What follows is a table of electron affinity, ionisation energy and band gap for 7 sheets that contain oxygen, computed with GPAW 26.7.0 at the PBE0@PBE level. The geometries come from an earlier relaxation with r2SCAN+D3(BJ) and were kept as they were for the present calculations.

```
crystal          form  electron affinity (eV)  ionisation energy (eV)  band gap (eV)
MgH2O2       3 layers                    0.52                    6.19            5.7
CaH2O2       2 layers                    0.56                    6.64            6.1
AlHO2    single layer                    0.72                    7.26            6.5
PbO          3 layers                    2.01                    5.93            3.9
BiClO        2 layers                    4.18                    8.52            4.3
AgNO2    single layer                    4.42                    7.71            3.3
Ge2CO2       5 layers                    5.10                    8.72            3.6
```

In general, the electron affinity runs against the band gap: where the band gap is larger, the electron affinity is usually smaller. An example that runs the other way is AlHO2, whose band gap of 6.5 eV is larger than the 5.7 eV of MgH2O2, while its electron affinity, 0.72 eV, is larger than the 0.52 eV found for MgH2O2.